**Elastic constant C12, Debye temperature and density of crystals that contain sulfur: calculated values**

The elastic constant C12, Debye temperature and density of 13 crystals that contain sulfur were obtained from SevenNet-l3i5 calculations performed with SevenNet and are collected in the table.

```json
[
  {"crystal": "PbS", "structure": "rock salt", "C12 (GPa)": 21.5, "elastic Debye temperature (K)": 204, "density (g/cm³)": 7.3},
  {"crystal": "Pb3Te2S", "structure": "P-3m1", "C12 (GPa)": 24.7, "elastic Debye temperature (K)": 171, "density (g/cm³)": 7.7},
  {"crystal": "MgCd3Se3S", "structure": "R3m", "C12 (GPa)": 36.4, "elastic Debye temperature (K)": 203, "density (g/cm³)": 4.6},
  {"crystal": "Cd4TeSeS2", "structure": "P3m1", "C12 (GPa)": 38.2, "elastic Debye temperature (K)": 177, "density (g/cm³)": 5.1},
  {"crystal": "Ga3Te2S", "structure": "P-3m1", "C12 (GPa)": 41.1, "elastic Debye temperature (K)": 190, "density (g/cm³)": 5.8},
  {"crystal": "Mg5TeS4", "structure": "I4/m", "C12 (GPa)": 41.8, "elastic Debye temperature (K)": 420, "density (g/cm³)": 3.2},
  {"crystal": "Cd2Hg2SeS3", "structure": "P3m1", "C12 (GPa)": 42.2, "elastic Debye temperature (K)": 171, "density (g/cm³)": 6.0},
  {"crystal": "Cd4SeS3", "structure": "P3m1", "C12 (GPa)": 43.5, "elastic Debye temperature (K)": 199, "density (g/cm³)": 4.8},
  {"crystal": "Zn5Hg2TeS6", "structure": "R3m", "C12 (GPa)": 43.8, "elastic Debye temperature (K)": 216, "density (g/cm³)": 5.3},
  {"crystal": "CdSnSeS", "structure": "R3m", "C12 (GPa)": 45.6, "elastic Debye temperature (K)": 204, "density (g/cm³)": 5.8},
  {"crystal": "MgS", "structure": "rock salt", "C12 (GPa)": 47.6, "elastic Debye temperature (K)": 513, "density (g/cm³)": 2.6},
  {"crystal": "Zn6TeS5", "structure": "P3m1", "C12 (GPa)": 49.9, "elastic Debye temperature (K)": 268, "density (g/cm³)": 4.3},
  {"crystal": "AlGaIn2S6", "structure": "R3", "C12 (GPa)": 72.7, "elastic Debye temperature (K)": 298, "density (g/cm³)": 4.2}
]
```

Of all entries, Pb3Te2S has the highest density and MgS the lowest, with 7.7 g/cm³ and 2.6 g/cm³ respectively. A tendency is observed for the density to be lower where the Debye temperature is higher. A departure from this tendency is seen for PbS and Cd4TeSeS2. Although the Debye temperature of PbS (204 K) is higher than that of Cd4TeSeS2 (177 K), its density is higher, at 7.3 g/cm³ against 5.1 g/cm³. A further exception is observed for Zn5Hg2TeS6 and MgCd3Se3S: the Debye temperature of Zn5Hg2TeS6 is higher (216 K against 203 K), but its density is higher than that of MgCd3Se3S (5.3 g/cm³ against 4.6 g/cm³).